# Minimum direct gaps of crystals of space group P-3m1 that contain oxygen

The minimum direct gaps shown here were obtained from LDA calculations in CP2K for 8 crystals of space group P-3m1 that contain oxygen. For the geometry, structures that had previously been relaxed with PBEsol were used. The mean atomic mass followed from the formula and was therefore not one of the calculated results.

```
crystal    minimum direct gap (eV)  mean atomic mass (u)
ScAl3O6                       4.21                 22.19
Mg4ZnCdO6                     2.03                 30.92
ScGa3O6                       2.32                 35.01
Y3ScO6                        3.29                 40.77
AlInCu2O4                     1.37                 41.61
ScTlMo2O8                     3.48                 47.44
La2O3                         3.81                 65.16
La2SeO2                       2.61                 77.76
```

No clear relation between minimum direct gap and mean atomic mass could be seen in this table. Of all the crystals in the table, ScAl3O6 had the largest minimum direct gap (4.21 eV), and AlInCu2O4 had the smallest minimum direct gap (1.37 eV).